### Calculated Fermi velocity, lattice parameter b and lattice parameter c for crystals of space group Pmma

This table holds calculated Fermi velocity, lattice parameter b and lattice parameter c for 13 crystals of space group Pmma. The method was PBE, run in VASP 6.6.1.

```
crystal  mean Fermi velocity (×10⁵ m/s)  b (Å)  c (Å)
TiCu                               2.60   2.75   4.73
CuRh                               2.64   2.69   4.56
TiPd                               2.82   2.80   4.90
TiAu                               2.98   2.99   4.94
PtMo                               3.65   2.75   4.97
AgMo                               3.71   2.69   5.28
PtW                                3.89   2.76   4.99
NbIr                               4.09   2.86   4.94
LiW                                4.12   2.58   5.37
AgW                                4.25   2.73   5.25
MgZn                               9.84   3.13   4.91
ZnPb                              10.62   3.88   5.92
MgPb                              11.00   3.61   5.43
```

Compare the Fermi velocity with the lattice parameter c. In most cases the crystal whose Fermi velocity is higher also has the larger lattice parameter c. MgZn is an exception. Its Fermi velocity is higher than that of AgMo (9.84 ×10⁵ m/s against 3.71 ×10⁵ m/s). Yet its lattice parameter c is smaller: 4.91 Å against 5.28 Å. 3 crystals in the table contain titanium. Their mean Fermi velocity is 2.80 ×10⁵ m/s. The rest average 5.78 ×10⁵ m/s. MgPb has the highest Fermi velocity in the table, at 11.00 ×10⁵ m/s. TiCu has the lowest Fermi velocity, at 2.60 ×10⁵ m/s.